Here we have 16 crystals that contain oxygen, and for each one the mean nearest-neighbour distance, static permittivity and formation energy were calculated with r2SCAN+D3(BJ), using the unnamed plane-wave code.

```
crystal             mean nearest-neighbour distance (Å)  static relative permittivity  formation energy (eV/atom)
MgTiO3 (R3c)                                       1.89                          21.7                     -3.2592
CaTiO3 (R3c)                                       1.97                          59.9                     -3.4882
Mg2TiSnO6 (R3)                                     1.97                          13.8                     -2.7950
YVO4 (I4_1/a)                                      1.82                          15.3                     -3.2982
LiHO (P4/nmm)                                      1.29                           6.4                     -1.6730
CaSnO3 (R-3)                                       2.10                          10.0                     -2.5512
SnSiO4 (Cmmm)                                      1.83                          12.3                     -2.2924
ThSiO4 (I4_1/amd)                                  1.76                          12.3                     -3.6591
Ba2LuSbO6 (Fm-3m)                                  2.20                          19.6                     -3.0188
LiNbO3 (R-3)                                       1.93                          20.5                     -2.7843
BaSrZrPdO6 (F-43m)                                 2.17                          26.7                     -2.6665
BaBiAsO6 (P312)                                    1.97                          11.4                     -1.7156
HfCdO3 (R-3)                                       2.08                          14.8                     -2.7823
NaTaO2 (P6_3/mmc)                                  2.18                          10.0                     -2.4901
La2MgTiO6 (R-3)                                    2.05                          40.6                     -3.6141
Sr4CaO5 (I4/m)                                     2.48                          18.3                     -3.0797
```

Looking across the table, a higher static permittivity tends to come with a lower formation energy. An exception is BaSrZrPdO6: its static permittivity is higher than that of ThSiO4 (26.7 against 12.3), yet its formation energy is higher (-2.6665 eV/atom against -3.6591 eV/atom).